# Crystals that contain lutetium: maximum atomic spin moment, formation energy and volume per atom

The table lists the maximum atomic spin moment, formation energy and volume per atom of 6 crystals that contain lutetium, calculated with PBE in VASP. The mean atomic mass is not a calculated result but follows from the formula.

```
crystal      structure  mean atomic mass (u)  max. spin moment of an atom (μB)  formation energy (eV/atom)  volume per atom (Å³)
Lu4Fe3B6          C2/m                  71.7                               2.4                      -0.441                  13.0
LuMn4P12          Im-3                  45.1                               1.3                      -0.455                  14.5
LuMnSi2           Pnma                  71.5                               1.2                      -0.514                  15.8
Lu5In4Ni2         Pbam                 132.0                               0.0                      -0.522                  22.2
Lu3Ni7B2      P6_3/mmc                  79.8                               0.0                      -0.564                  12.8
LuSc3Mn4Si4         Pm                  53.5                               2.6                      -0.589                  16.3
```

Broadly, mean atomic mass and maximum atomic spin moment run opposite, so a higher mean atomic mass usually means a smaller maximum atomic spin moment. Compare Lu4Fe3B6 and LuMn4P12: the mean atomic mass is 71.7 u against 45.1 u, so higher for Lu4Fe3B6, but the maximum atomic spin moment of Lu4Fe3B6, 2.4 μB, is larger than the 1.3 μB of LuMn4P12. Lu4Fe3B6 and LuMnSi2 almost match in mean atomic mass (71.7 u against 71.5 u). Their maximum atomic spin moments, 2.4 μB and 1.2 μB, do not.